### Summary of lattice parameter a and net spin moment per atom for crystals of space group Fm-3m

Calculations with WC, carried out in SIESTA, provide the lattice parameter a and net spin moment per atom of the 8 crystals of space group Fm-3m listed below.

| crystal | a (Å) | net moment per atom (μB) |
|---|---|---|
| FeNi3 | 5.568 | 1.1 |
| Fe3Ni | 5.648 | 2.2 |
| TaFe3 | 5.844 | 1.3 |
| Fe3Sn | 5.971 | 1.7 |
| HfVF6 | 8.058 | 0.4 |
| Ca2AgOsO6 | 8.126 | 0.1 |
| Rb2KVF6 | 8.844 | 0.2 |
| Rb2KFeF6 | 8.859 | 0.5 |

At 2.2 μB, the net spin moment per atom of Fe3Ni is the largest in this set. That of Ca2AgOsO6, at 0.1 μB, is the smallest. A tendency is apparent: where the lattice parameter a is larger, the net spin moment per atom is usually smaller. The tendency is not followed by Fe3Sn and FeNi3. Here Fe3Sn has the larger lattice parameter a, 5.971 Å compared with 5.568 Å, while its net spin moment per atom of 1.7 μB is larger than the value of 1.1 μB for FeNi3.